**A table of crystals that contain aluminium: volume per atom and density of states near the Fermi level**

Using optB88-vdW in VASP 6.6.1, we calculated the volume per atom and density of states near the Fermi level of 16 crystals that contain aluminium, and the results are collected in the table below.

| crystal | structure | volume per atom (Å³) | DOS within 0.2 eV of the Fermi level (states/eV per atom) |
|---|---|---|---|
| LiAl2Pd | Heusler | 14.207 | 0.226 |
| Al3NiAg2 | P4/mmm | 15.039 | 0.289 |
| NbAl2W5 | P-4m2 | 15.866 | 0.310 |
| Al2TeS | P4/mmm | 22.054 | 0.352 |
| AlAg | I4_1/amd | 17.038 | 0.360 |
| Al2CuPt | P3m1 | 14.980 | 0.375 |
| Li6AlCu | P-6m2 | 16.455 | 0.392 |
| AlNi | P4/mmm | 12.032 | 0.412 |
| ScAl | CsCl type | 19.146 | 0.414 |
| Al2W5Mo | P-4m2 | 15.574 | 0.444 |
| Al4CoNi2Cu | Pmmm | 12.199 | 0.482 |
| AlNi2 | I4/mmm | 11.585 | 0.635 |
| AlPt3 | Cu3Au type | 15.136 | 0.716 |
| Y6Al2N | Fm-3m | 24.276 | 0.741 |
| Mn3AlNi4 | Im-3m | 12.202 | 0.788 |
| TiNbAl2 | Heusler | 16.476 | 1.036 |

There is no obvious pattern linking the volume per atom to the density of states near the Fermi level in this set. For volume per atom, Y6Al2N sits at the upper end of the table with 24.276 Å³ and AlNi2 at the lower end with 11.585 Å³. With a volume per atom of 16.455 Å³, Li6AlCu nearly matches TiNbAl2 at 16.476 Å³, yet the two part company on density of states near the Fermi level, with 0.392 states/eV per atom and 1.036 states/eV per atom.